## Calculated birefringence, Young's modulus, Grüneisen parameter and elastic constant C12 for crystals that contain selenium

Below are 8 crystals that contain selenium. For each one, the table shows the birefringence, Young's modulus, Grüneisen parameter and elastic constant C12 that come out of our PBEsol calculations in Quantum ESPRESSO.

| crystal | structure | birefringence, extraordinary less ordinary index | Young's modulus (GPa) | Grüneisen parameter at 300 K | C12 (GPa) |
|---|---|---|---|---|---|
| MgSe | zinc blende | 0.00 | 40.67 | 0.45 | 42.20 |
| Be2TeSe | I-42d | 0.01 | 114.87 | 0.83 | 46.49 |
| Li2Se | antifluorite | 0.00 | 64.86 | 1.20 | 18.92 |
| CsLiSe | P4/nmm | −0.07 | 32.20 | 1.32 | 10.07 |
| RbLiSe | P4/nmm | −0.06 | 35.87 | 1.35 | 11.02 |
| NaLiSe | P4/nmm | −0.03 | 50.66 | 1.43 | 7.22 |
| La2SeO2 | P-3m1 | 0.02 | 131.47 | 1.56 | 75.09 |
| MgSe | rock salt | 0.00 | 108.43 | 1.68 | 33.96 |

If we compare any two crystals, the one with the higher Young's modulus most often has the higher birefringence as well. Not every pair follows it. NaLiSe has a Young's modulus of 50.66 GPa and MgSe (zinc blende) one of 40.67 GPa, but the birefringence of NaLiSe is -0.03, which is lower than the 0.00 of MgSe (zinc blende). Of all these crystals, CsLiSe shows the lowest birefringence at -0.07, while La2SeO2 reaches 0.02, the highest birefringence here. If we split the table, the 4 crystals that contain lithium average -0.04 in birefringence, while the rest average 0.01.